# Calculated longitudinal speed of sound, Young's modulus and Debye temperature of crystals that contain titanium

For each of 8 crystals that contain titanium, the table gives longitudinal speed of sound, Young's modulus and Debye temperature. The values come from calculations with MEAM, carried out in LAMMPS.

```
crystal             longitudinal speed of sound (km/s)  Young's modulus (GPa)  elastic Debye temperature (K)
TiNi (CsCl type)                                   5.7                    150                         410.32
TiCo (CsCl type)                                   6.7                    274                         561.28
TiNi3 (Cu3Au type)                                 5.8                    196                         450.49
TiAl4Ni (Amm2)                                     7.0                    129                         474.13
Ti3Ni5 (Amm2)                                      5.5                    154                         409.83
TiV (R-3m)                                         5.3                     70                         296.47
Ti7V (P-6m2)                                       6.0                    113                         389.37
Ti5Co11 (P4mm)                                     6.0                    182                         434.55
```

The highest Debye temperature in the table belongs to TiCo (561.28 K), the lowest Debye temperature to TiV (296.47 K). Where the longitudinal speed of sound is higher, the Debye temperature is mostly higher as well. The tendency does not hold in every case. Compare Ti7V and TiNi: the former has the higher longitudinal speed of sound (6.0 km/s against 5.7 km/s), but its Debye temperature is lower (389.37 K against 410.32 K).